# Notes on density of states near the Fermi level and Fermi velocity of crystals with the Heusler structure

I ran revTPSS calculations in VASP for 9 crystals with the Heusler structure and collected their density of states near the Fermi level and Fermi velocity in the table below. I did not relax the structures with the method used for these numbers. They were relaxed with PBEsol first. The mean atomic mass needs no calculation beyond the formula itself.

| crystal | DOS within 0.2 eV of the Fermi level (states/eV per atom) | mean atomic mass (u) | mean Fermi velocity (×10⁵ m/s) |
|---|---|---|---|
| LuInAu2 | 0.391 | 170.93 | 8.96 |
| LuPd2Sn | 0.428 | 126.63 | 5.76 |
| YPd2Sn | 0.496 | 105.11 | 5.07 |
| LuInCu2 | 0.325 | 104.22 | 7.23 |
| ScPd2Sn | 0.466 | 94.13 | 5.05 |
| LiIn2Pd | 0.250 | 85.75 | 10.85 |
| MnNi2Sn | 0.596 | 72.76 | 4.84 |
| LiGa2Pd | 0.220 | 63.20 | 10.82 |
| LiAl2Pd | 0.223 | 41.83 | 10.77 |

As a rule in this table, a higher Fermi velocity goes together with a lower density of states near the Fermi level. An exception is LuInAu2: its Fermi velocity is higher than that of LuInCu2 (8.96 ×10⁵ m/s against 7.23 ×10⁵ m/s), yet its density of states near the Fermi level is higher (0.391 states/eV per atom against 0.325 states/eV per atom). I get the highest density of states near the Fermi level for MnNi2Sn, at 0.596 states/eV per atom, and the lowest density of states near the Fermi level for LiGa2Pd, at 0.220 states/eV per atom.